Young's modulus and elastic constant C12 of 16 crystals that contain titanium, from PET-OMat-S calculations in UPET. The mean atomic mass is not calculated but taken from the formula.

\begin{tabular}{lrrr}
\hline
crystal & Young's modulus (GPa) & mean atomic mass (u) & C12 (GPa) \\
\hline
Ti3CrC2 (P6\_3/mmc) & 250 & 36.60 & 136.67 \\
TiCuSn2O6 (R3) & 102 & 44.48 & 93.99 \\
ZrTi2Nb2N5 (R3m) & 322 & 44.28 & 163.89 \\
TiGa5Fe2 (I4/mmm) & 118 & 63.52 & 103.87 \\
TiTa2Co8Mo (P3m1) & 248 & 81.43 & 129.09 \\
Ti3Al2Mo3 (R32) & 163 & 60.68 & 106.29 \\
Ti2AlW (P4/mmm) & 181 & 76.64 & 122.85 \\
HfTiC2 (P4/mmm) & 390 & 62.59 & 145.37 \\
Li2TiZnO4 (P-6m2) & 109 & 23.89 & 131.84 \\
Ti2AlMo (P4/mmm) & 149 & 54.67 & 106.42 \\
Li2TiAu (P4/mmm) & 57 & 64.68 & 50.12 \\
Ti2NbCN2 (P3m1) & 377 & 38.11 & 160.08 \\
Zr3Ti2Al (R32) & 99 & 66.06 & 64.18 \\
TiRh2W (P4/mmm) & 220 & 109.38 & 108.34 \\
Ti2TaNbCo8 (P3m1) & 231 & 70.09 & 125.88 \\
ZrTiN2 (P4/mmm) & 344 & 41.78 & 202.54 \\
\hline
\end{tabular}

HfTiC2 tops the table in Young's modulus with 390 GPa, and Li2TiAu comes last with 57 GPa. Elastic constant C12 and Young's modulus tend to rise together in this table. Against the trend, Li2TiZnO4 has a higher elastic constant C12 than TiRh2W, 131.84 GPa against 108.34 GPa, while its Young's modulus of 109 GPa is lower than the 220 GPa of TiRh2W. Averaged over the 3 crystals that contain nitrogen, Young's modulus is 348 GPa. The remaining crystals average 178 GPa.